# Calculated layer spacing, band gap, mean nearest-neighbour distance and energy above the bulk of sheets that contain selenium

Each row of the table is one of 7 sheets that contain selenium, and the columns give its layer spacing, band gap, mean nearest-neighbour distance and energy above the bulk. The numbers were calculated in VASP with PBE+D3(BJ).

| crystal | form | layer spacing (Å) | band gap (eV) | mean nearest-neighbour distance (Å) | energy above the bulk (J/m²) |
|---|---|---|---|---|---|
| Bi3Se4 | 2 layers | 12.47 | 0.0 | 2.906 | 0.4 |
| Bi2Sb2Te4SeS | 2 layers | 9.85 | 0.4 | 2.935 | 0.5 |
| Ga2Sb4Te3Se6 | 2 layers | 9.66 | 0.3 | 2.707 | 0.5 |
| As4Se3S3 | 3 layers | 6.51 | 0.6 | 2.433 | 0.5 |
| W2Se3S | 3 layers | 6.35 | 0.9 | 2.472 | 0.6 |
| ZrSnSe4 | 3 layers | 6.07 | 0.0 | 2.695 | 0.4 |
| GeSn2Se4S2 | 2 layers | 5.90 | 0.3 | 2.584 | 0.4 |

Averaging the band gap over the 4 crystals that contain sulfur gives 0.6 eV. The same average over the other crystals gives 0.1 eV. As a rule, the band gap is larger where the energy above the bulk is higher. This is a tendency, not a strict law.